**Results: mean nearest-neighbour distance and electron affinity of films with (010) faces that contain oxygen**

This section reports the mean nearest-neighbour distance and electron affinity of 11 films with (010) faces that contain oxygen. The values were calculated with Quantum ESPRESSO, using PBEsol.

```
crystal          crystal structure    film  mean nearest-neighbour distance (Å)  electron affinity (eV)
GaPN2O(010)                     Cm  13.2 Å                                 1.64                    4.35
Al2SiGeO7(010)                  Cm   3.9 Å                                 1.76                    4.53
Li5AlO4(010)                  Pmmn   9.6 Å                                 1.83                    1.65
SnSiO4(010)                   Cmmm  12.9 Å                                 1.85                    5.77
Hf3SiO8(010)                  Cmmm   9.9 Å                                 1.87                    4.94
LaCO(010)                     C2/m   4.0 Å                                 1.90                    1.45
MgZn2CdO4(010)                Amm2   7.8 Å                                 1.91                    5.53
Li2TiO3(010)                  Immm   5.9 Å                                 1.92                    3.75
GeSnO4(010)                   Cmmm   6.6 Å                                 1.92                    6.38
LiYO2(010)                  P2_1/c   9.1 Å                                 1.95                    1.60
Na3In2CoO6(010)               C2/m   9.4 Å                                 2.07                    3.21
```

The smallest electron affinity was calculated for LaCO(010), 1.45 eV, whereas GeSnO4(010) reaches the largest electron affinity in the set, 6.38 eV. The electron affinities and mean nearest-neighbour distances in the table show no consistent connection. A mean electron affinity of 2.33 eV is obtained for the 3 crystals that contain lithium, compared with 4.52 eV for the others.